**Table of maximum atomic spin moment and mean nearest-neighbour distance for crystals that contain bismuth**

The table lists maximum atomic spin moment and mean nearest-neighbour distance for 13 crystals that contain bismuth, calculated with PBEsol in VASP. The mean atomic mass follows from the chemical formula and is therefore not an output of the calculations.

```
crystal         structure  max. spin moment of an atom (μB)  mean nearest-neighbour distance (Å)  mean atomic mass (u)
ScFe2BiO6              R3                             3.561                                 1.98                  46.2
TiCo2BiO6              R3                             2.326                                 1.96                  47.1
Sr2RuBiO6          P4/mmm                             1.410                                 2.17                  58.1
TiFePbBiO6           Imm2                             3.862                                 1.97                  61.6
VRuBi2O6           P4/mmm                             0.998                                 2.08                  66.6
FePb2BiO6           Fm-3m                             2.342                                 2.10                  77.5
LiCo4Bi2P          P4/mmm                             0.094                                 2.36                  86.5
KFe2BiAs             I4mm                             1.864                                 2.61                  86.9
Gd2Bi4IClO8        I4/mmm                             6.776                                 2.41                  90.0
GdBi2IO4           P4/mmm                             6.777                                 2.43                  95.8
SrMnBi2            I4/mmm                             3.718                                 3.05                 140.1
CePdBi       half-Heusler                             0.855                                 2.92                 151.8
DyBi            rock salt                             4.625                                 3.14                 185.7
```

The largest value of maximum atomic spin moment is found for GdBi2IO4, the smallest for LiCo4Bi2P. The two values are 6.777 μB and 0.094 μB. The values of mean atomic mass and maximum atomic spin moment in the table are not related in a clear way.

Whether each of these crystals can actually be made is not determined by such calculations. Some are known only on paper.